The table lists the elastic constant C12 and elastic constant C13 of 11 crystals that contain copper, as calculated with PET-MAD-S 1.6 in UPET.

| crystal | structure | C12 (GPa) | C13 (GPa) |
|---|---|---|---|
| Cu2WSnO6 | R-3 | 170 | 146.3 |
| NiCu2O3 | P4_2/mmc | 79 | 140.6 |
| NbCu6Mo | P-6m2 | 211 | 119.9 |
| NbCu2 | P6_422 | 146 | 93.1 |
| CuAgCl2 | R-3m | 80 | 53.6 |
| La2CuPdSb4 | P-4m2 | 41 | 49.6 |
| CdCuS2 | P3m1 | 54 | 47.5 |
| SrCaCu2P2 | P-3m1 | 34 | 38.2 |
| SrCuAgSi | R3m | 45 | 31.1 |
| AlCuTe2 | R3m | 40 | 27.1 |
| LiCuIBr | R3m | 24 | 18.4 |

- The highest elastic constant C13 in the table is found for Cu2WSnO6 (146.3 GPa), the lowest for LiCuIBr (18.4 GPa).
- A tendency is seen for the elastic constant C13 to be higher in crystals whose elastic constant C12 is higher.
- An exception is NbCu2: its elastic constant C12 is higher than that of NiCu2O3 (146 GPa against 79 GPa), yet its elastic constant C13 is lower (93.1 GPa against 140.6 GPa).
- For NiCu2O3 and CuAgCl2, the elastic constant C12 is almost the same (79 GPa, 80 GPa), whereas the elastic constant C13 is clearly different (140.6 GPa, 53.6 GPa).